# Cadmium-doped crystals: distance to the site's neighbours, maximum gap near the Fermi level and change in volume per atom

Here we collect calculated values of the distance to the site's neighbours, maximum gap near the Fermi level and change in volume per atom for 12 cadmium-doped crystals. Every value comes from r2SCAN+D3(BJ) calculations run in the unnamed plane-wave code.

```json
[
  {"crystal": "ZnWO4", "crystal structure": "P2/c", "defect": "Cd-doped, cell of 24 atoms", "mean distance to neighbours (Å)": 2.227, "max. gap near the Fermi level (eV)": 3.4, "change in volume (%)": 3.7},
  {"crystal": "LiTaO3", "crystal structure": "R3c", "defect": "Cd-doped, cell of 40 atoms", "mean distance to neighbours (Å)": 2.340, "max. gap near the Fermi level (eV)": 4.0, "change in volume (%)": 3.4},
  {"crystal": "CuBS2", "crystal structure": "I-42d", "defect": "Cd-doped, cell of 40 atoms", "mean distance to neighbours (Å)": 2.450, "max. gap near the Fermi level (eV)": 1.8, "change in volume (%)": 1.9},
  {"crystal": "ZnS", "crystal structure": "P6_3mc", "defect": "Cd-doped, cell of 48 atoms", "mean distance to neighbours (Å)": 2.477, "max. gap near the Fermi level (eV)": 2.7, "change in volume (%)": 1.1},
  {"crystal": "GaInP2", "crystal structure": "R3m", "defect": "Cd-doped, cell of 28 atoms", "mean distance to neighbours (Å)": 2.502, "max. gap near the Fermi level (eV)": 1.1, "change in volume (%)": -0.4},
  {"crystal": "Zn2In2S5", "crystal structure": "R3m", "defect": "Cd-doped, cell of 36 atoms", "mean distance to neighbours (Å)": 2.503, "max. gap near the Fermi level (eV)": 0.4, "change in volume (%)": 1.2},
  {"crystal": "GaIn3AsP3", "crystal structure": "Cm", "defect": "Cd-doped, cell of 32 atoms", "mean distance to neighbours (Å)": 2.539, "max. gap near the Fermi level (eV)": 0.9, "change in volume (%)": -0.2},
  {"crystal": "Ga3InTe2Se2", "crystal structure": "P3m1", "defect": "Cd-doped, cell of 32 atoms", "mean distance to neighbours (Å)": 2.624, "max. gap near the Fermi level (eV)": 0.5, "change in volume (%)": -1.3},
  {"crystal": "GaInAs2", "crystal structure": "R3m", "defect": "Cd-doped, cell of 28 atoms", "mean distance to neighbours (Å)": 2.626, "max. gap near the Fermi level (eV)": 0.3, "change in volume (%)": 1.1},
  {"crystal": "GaIn3Te2Se2", "crystal structure": "P3m1", "defect": "Cd-doped, cell of 32 atoms", "mean distance to neighbours (Å)": 2.786, "max. gap near the Fermi level (eV)": 0.7, "change in volume (%)": -1.1},
  {"crystal": "MgHg3Te4", "crystal structure": "I-42m", "defect": "Cd-doped, cell of 32 atoms", "mean distance to neighbours (Å)": 2.821, "max. gap near the Fermi level (eV)": 0.5, "change in volume (%)": 0.0},
  {"crystal": "Bi2Sb2Te5S", "crystal structure": "Cm", "defect": "Cd-doped, cell of 30 atoms", "mean distance to neighbours (Å)": 3.058, "max. gap near the Fermi level (eV)": 0.6, "change in volume (%)": -1.2}
]
```

For the change in volume per atom, the extremes are Cd-doped ZnWO4 (3.7 %) and Cd-doped Ga3InTe2Se2 (−1.3 %), the former being the largest and the latter the smallest. The change in volume per atom and the distance to the site's neighbours tend to move in opposite directions: a larger change in volume per atom mostly goes with a smaller distance to the site's neighbours.

The trend does not hold for Cd-doped GaInAs2 and Cd-doped GaInP2. Although the change in volume per atom of Cd-doped GaInAs2 is larger (1.1 % against −0.4 %), its distance to the site's neighbours of 2.626 Å is larger than the 2.502 Å of Cd-doped GaInP2. Averaged over the 4 crystals that contain tellurium, the change in volume per atom is −0.9 %. For the remaining crystals it is 1.5 %.